Calculated change in volume per atom and distance to the site's neighbours of molybdenum-doped crystals

The change in volume per atom and distance to the site's neighbours of 19 molybdenum-doped crystals were calculated with r2SCAN. The program was the unnamed code. The results are in the table.

| crystal | crystal structure | defect | change in volume (%) | mean distance to neighbours (Å) |
|---|---|---|---|---|
| Ti2N | I4_1/amd | Mo-doped, cell of 30 atoms | -0.24 | 2.1136 |
| TiAl2W3C2 | P3m1 | Mo-doped, cell of 32 atoms | 0.03 | 2.1362 |
| Nb2AlC | P6_3/mmc | Mo-doped, cell of 32 atoms | -0.60 | 2.1517 |
| Ta2VC3 | Immm | Mo-doped, cell of 30 atoms | -0.29 | 2.2106 |
| Ta4NbN5 | P-6m2 | Mo-doped, cell of 40 atoms | -0.40 | 2.2185 |
| TaC | WC type | Mo-doped, cell of 36 atoms | -0.50 | 2.2490 |
| HfTaNbC3 | I4mm | Mo-doped, cell of 30 atoms | -0.40 | 2.2719 |
| ZnS | wurtzite | Mo-doped, cell of 36 atoms | 0.54 | 2.3589 |
| CdS | wurtzite | Mo-doped, cell of 36 atoms | -0.68 | 2.3658 |
| Cu3AsSe4 | I-42m | Mo-doped, cell of 32 atoms | 0.00 | 2.3777 |
| Ta3S5 | P1 | Mo-doped, cell of 32 atoms | 1.43 | 2.4576 |
| Al3FeCo4 | Im-3m | Mo-doped, cell of 32 atoms | 1.77 | 2.4683 |
| ScB2 | P6/mmm | Mo-doped, cell of 54 atoms | -1.31 | 2.4922 |
| Cr3Co3Ir2 | P-6m2 | Mo-doped, cell of 24 atoms | 2.18 | 2.5885 |
| Ti3Se4 | P6_3/m | Mo-doped, cell of 28 atoms | -0.73 | 2.6107 |
| Rh3W | P6_3/mmc | Mo-doped, cell of 24 atoms | -0.04 | 2.7080 |
| PbSe | rock salt | Mo-doped, cell of 32 atoms | -1.59 | 2.7303 |
| V3Sn | Pm-3n | Mo-doped, cell of 32 atoms | 0.40 | 2.8781 |
| TaV4Cr | F-43m | Mo-doped, cell of 24 atoms | -0.48 | 2.8994 |

In this table, knowing the distance to the site's neighbours does not tell us much about the change in volume per atom. Mo-doped TaV4Cr has the largest distance to the site's neighbours in the table, 2.8994 Å. The smallest distance to the site's neighbours belongs to Mo-doped Ti2N, with 2.1136 Å. Split the table in two. The 5 crystals that contain carbon have a mean distance to the site's neighbours of 2.2039 Å. The rest have 2.5191 Å.